For each of 9 crystals of two elements the table gives maximum atomic spin moment, density of states near the Fermi level and degree of spin polarisation near the Fermi level from rSCAN calculations run in GPAW 26.7.0. Relaxation of the structures had been done earlier, with PBE.

| crystal | max. spin moment of an atom (μB) | DOS within 0.2 eV of the Fermi level (states/eV per atom) | degree of spin polarisation (%) |
|---|---|---|---|
| MnNi3 (Cu3Au type) | 3.516 | 0.488 | 28.2 |
| FePd (CsCl type) | 3.262 | 1.078 | 75.9 |
| FeCo2 (CdI2 type) | 2.841 | 0.706 | 62.0 |
| CoRh (CsCl type) | 2.275 | 0.699 | 76.6 |
| CoRh (WC type) | 2.167 | 0.821 | 48.9 |
| CoCu (WC type) | 1.938 | 0.525 | 45.0 |
| CoCu2 (I4/mmm) | 1.904 | 0.678 | 59.6 |
| AlCo (WC type) | 1.044 | 0.496 | 43.0 |
| Ni3Pt (Cu3Au type) | 0.920 | 1.265 | 76.4 |

The maximum atomic spin moment ranges from 0.920 μB for Ni3Pt to 3.516 μB for MnNi3. Here the density of states near the Fermi level gives no clear indication of the maximum atomic spin moment. With almost equal densities of states near the Fermi level, 0.488 states/eV per atom for MnNi3 and 0.496 states/eV per atom for AlCo, the two crystals still differ clearly in maximum atomic spin moment: 3.516 μB against 1.044 μB.